Mean nearest-neighbour distance and density of states near the Fermi level of crystals that contain nickel

We calculate the mean nearest-neighbour distance and density of states near the Fermi level of 15 crystals that contain nickel. We use optB86b-vdW and run the calculations in VASP. The table below shows the results. We list the mean atomic mass for comparison. It comes from the formula, not from the calculations.

| crystal | mean nearest-neighbour distance (Å) | DOS within 0.2 eV of the Fermi level (states/eV per atom) | mean atomic mass (u) |
|---|---|---|---|
| NiS (R3m) | 2.237 | 0.51 | 45.38 |
| CoNi2Si6 (Immm) | 2.319 | 0.16 | 38.31 |
| NiPtSi2 (Pmc2_1) | 2.331 | 0.24 | 77.49 |
| NiRuSi4 (R-3m) | 2.368 | 0.35 | 45.35 |
| AlNi5As (P4/mmm) | 2.384 | 0.21 | 56.48 |
| NiPtSiGe (Pmn2_1) | 2.385 | 0.30 | 88.62 |
| Ni5SiAs (P4/mmm) | 2.386 | 0.57 | 56.64 |
| Co2Ni (P4/nmm) | 2.458 | 1.12 | 58.85 |
| Ti2Ni (antifluorite) | 2.511 | 1.82 | 51.48 |
| MnNi4Ge3 (Im-3m) | 2.519 | 0.62 | 63.45 |
| NiRu (R-3m) | 2.573 | 1.32 | 79.88 |
| In2Ni3Ag (P-6m2) | 2.591 | 0.57 | 85.60 |
| Y2MgNiAu (Cmmm) | 2.817 | 0.75 | 91.56 |
| Y2MgCdNi (Cmmm) | 2.830 | 0.84 | 74.64 |
| NiAu2Sn (P4/mmm) | 2.838 | 0.67 | 142.84 |

CoNi2Si6 shows the lowest density of states near the Fermi level, 0.16 states/eV per atom. Ti2Ni shows the highest, 1.82 states/eV per atom. The table shows a trend. The mean nearest-neighbour distance is usually larger in crystals whose density of states near the Fermi level is higher. An exception is Ti2Ni against NiAu2Sn. Its density of states near the Fermi level is higher (1.82 states/eV per atom against 0.67 states/eV per atom), yet its mean nearest-neighbour distance is smaller (2.511 Å against 2.838 Å). We see the same break with NiS and AlNi5As. For NiS, the density of states near the Fermi level is 0.51 states/eV per atom and the mean nearest-neighbour distance is 2.237 Å. For AlNi5As, the density of states near the Fermi level is 0.21 states/eV per atom and the mean nearest-neighbour distance is 2.384 Å. So NiS has the higher density of states near the Fermi level, yet its mean nearest-neighbour distance is smaller. The mean density of states near the Fermi level is 0.32 states/eV per atom for the 5 crystals that contain silicon and 0.84 states/eV per atom for all others.